The mean nearest-neighbour distance and maximum zone-centre phonon frequency without LO shift of crystals that contain germanium

The table below holds 8 crystals that contain germanium. Its columns give the mean nearest-neighbour distance and maximum zone-centre phonon frequency without LO shift. The values come from calculations with SevenNet-0 in SevenNet 0.13.0.

| crystal | mean nearest-neighbour distance (Å) | max. phonon at Γ, no LO shift (cm⁻¹) |
|---|---|---|
| Sr2Ge (P6_3/mmc) | 3.33 | 122.6 |
| LiLaGeP2 (Pmmm) | 2.66 | 287.8 |
| SiGe7 (P3m1) | 2.46 | 312.9 |
| Ru4Si3Ge (R3) | 2.40 | 346.1 |
| Nb2GeC (P6_3/mmc) | 2.35 | 520.2 |
| Mg4GeSnO8 (P3m1) | 1.93 | 708.6 |
| CuGeSN (P6_3mc) | 1.85 | 886.9 |
| TiGe2O6 (C222) | 1.76 | 974.4 |

The range of the maximum zone-centre phonon frequency without LO shift runs from 122.6 cm⁻¹ for Sr2Ge to 974.4 cm⁻¹ for TiGe2O6. Sorted by maximum zone-centre phonon frequency without LO shift, the crystals stand in exactly the reverse order of that by mean nearest-neighbour distance.